The table lists 15 films with (100) faces with their mean nearest-neighbour distance, density of states near the Fermi level and work function, calculated with PBEsol in Quantum ESPRESSO.

| crystal | crystal structure | film | mean nearest-neighbour distance (Å) | DOS within 0.2 eV of the Fermi level (states/eV per atom) | work function (eV) |
|---|---|---|---|---|---|
| NiB(100) | Cmcm | 8.7 Å | 1.90 | 0.40 | 5.041 |
| CoNiSi4(100) | Pmmn | 5.7 Å | 2.29 | 0.50 | 4.977 |
| Si3Ge2C(100) | I-4m2 | 7.2 Å | 2.13 | 0.24 | 4.728 |
| NbWO4(100) | – | 10 Å, O at the surface | 1.96 | 0.45 | 4.625 |
| CoRu3(100) | Imm2 | 5.3 Å | 2.46 | 1.53 | 4.587 |
| Si2GeC(100) | P-4m2 | 12.2 Å | 2.05 | 0.13 | 4.380 |
| TiNbSi3Ge(100) | C2 | 6.3 Å | 2.56 | 0.60 | 4.361 |
| YNi2B2C(100) | I4/mmm | 5.3 Å | 1.82 | 0.50 | 4.154 |
| ZrTiSi2(100) | Pmn2_1 | 3.7 Å | 2.50 | 0.74 | 4.089 |
| TaNbC2(100) | C2/m | 15.7 Å | 2.17 | 0.39 | 4.047 |
| NbW3Mo(100) | – | 13 Å, Nb at the surface | 2.66 | 0.69 | 3.723 |
| ZrHfN2(100) | Pmmn | 4.7 Å | 2.10 | 0.61 | 3.719 |
| Zr2CN(100) | P4/nmm | 4.9 Å | 2.24 | 0.57 | 3.181 |
| ZrSi(100) | Pnma | 3.5 Å | 2.55 | 0.91 | 3.111 |
| HfNbO4(100) | I-4m2 | 7.9 Å | 1.95 | 0.40 | 3.027 |

Of all entries, the density of states near the Fermi level is highest for CoRu3(100), at 1.53 states/eV per atom, and lowest for Si2GeC(100), at 0.13 states/eV per atom. A tendency is seen for the mean nearest-neighbour distance to be larger in crystals whose density of states near the Fermi level is higher.

YNi2B2C(100) and Si3Ge2C(100) run against this. YNi2B2C(100) has the higher density of states near the Fermi level (0.50 states/eV per atom against 0.24 states/eV per atom), but its mean nearest-neighbour distance, 1.82 Å, is smaller than the 2.13 Å of Si3Ge2C(100). Mean density of states near the Fermi level: 0.32 states/eV per atom for the 3 crystals that contain germanium, 0.64 states/eV per atom for all others.